The following table collects densities of states near the Fermi level for 8 crystals that contain rhenium. These are calculated values, obtained with r2SCAN using the unnamed code. Before these calculations, the structures had been relaxed with another method, PBEsol. The column with the mean atomic mass is not calculated. Its values follow from the formula of each crystal.

```
crystal      structure  mean atomic mass (u)  DOS within 0.2 eV of the Fermi level (states/eV per atom)
VReSi4            C2/m                  58.2                                                       0.13
TiReSi           P-62m                  87.4                                                       0.22
ZrReSi           P-62m                 101.8                                                       0.25
Mn3In2Re3C2       P4mm                  97.7                                                       0.71
Zr2V2ReW          C2/m                 109.1                                                       0.76
Re2Si         P6_3/mmc                 133.5                                                       0.88
ZrNb2Re           P2/m                 115.8                                                       0.93
TiNb2Re           P2/m                 105.0                                                       0.98
```

The density of states near the Fermi level of TiNb2Re, 0.98 states/eV per atom, is the highest in the table, while that of VReSi4, 0.13 states/eV per atom, is the lowest. There is a tendency in the table for the density of states near the Fermi level to be higher where the mean atomic mass is higher. The tendency is not without exceptions. Compare Re2Si with TiNb2Re: the mean atomic mass of Re2Si, 133.5 u, is higher than the 105.0 u of TiNb2Re, and yet the density of states near the Fermi level of Re2Si, 0.88 states/eV per atom, is lower than that of TiNb2Re, 0.98 states/eV per atom. The 4 crystals that contain silicon have a mean density of states near the Fermi level of 0.37 states/eV per atom, while the others average 0.84 states/eV per atom.